We consider 18 films with (11-20) faces. Their band gap and surface energy were calculated at the PBEsol level with VASP and are listed in the table.

| crystal | crystal structure | film | band gap (eV) | surface energy (J/m²) |
|---|---|---|---|---|
| Ta2AlC(11-20) | R-3m | 4.6 Å | 0.0 | 2.75 |
| MoP(11-20) | WC type | 11.2 Å | 0.0 | 2.70 |
| Ni(11-20) | hcp | 4.9 Å | 0.0 | 2.68 |
| VSiC2(11-20) | P3m1 | 7.8 Å | 0.0 | 2.42 |
| Co2NiSiGe(11-20) | P3m1 | 5.7 Å | 0.0 | 2.00 |
| NbSiC2(11-20) | R3m | 4.8 Å | 0.0 | 1.99 |
| Zr2Al(11-20) | P6_3/mmc | 4.9 Å | 0.0 | 1.80 |
| TiMoN2(11-20) | P-6m2 | 7.0 Å | 0.0 | 1.57 |
| TiP(11-20) | P6_3/mmc | 3.5 Å | 0.0 | 1.49 |
| SiGe2Pb(11-20) | P3m1 | 4.2 Å | 0.4 | 0.65 |
| AlGa3As3P(11-20) | R3m | 4.0 Å | 1.6 | 0.61 |
| AlGaSbAs(11-20) | P3m1 | 8.4 Å | 1.1 | 0.49 |
| Ga2InAs3(11-20) | P3m1 | 4.1 Å | 1.5 | 0.49 |
| MgZn3CdSe5(11-20) | R3m | 6.1 Å | 2.1 | 0.40 |
| ZnCdSe2(11-20) | P3m1 | 8.3 Å | 1.8 | 0.28 |
| GeSb2Se4(11-20) | R-3m | 5.8 Å | 0.0 | 0.26 |
| Zn2Cd2TeS3(11-20) | P3m1 | 6.1 Å | 1.8 | 0.25 |
| InAuTe2(11-20) | P3m1 | 4.5 Å | 1.4 | 0.17 |

In general, the surface energy is lower where the band gap is larger, with some exceptions. Compared with GeSb2Se4(11-20), SiGe2Pb(11-20) has a larger band gap (0.4 eV versus 0.0 eV) but a surface energy that is higher (0.65 J/m² versus 0.26 J/m²), contrary to the general tendency. MgZn3CdSe5(11-20) and InAuTe2(11-20) also depart from the trend. Although MgZn3CdSe5(11-20) has the larger band gap of the two, 2.1 eV compared with 1.4 eV, its surface energy is higher, 0.40 J/m² against 0.17 J/m². Taking only the 3 crystals that contain carbon, the mean surface energy comes to 2.39 J/m². Over all other entries it is 1.06 J/m².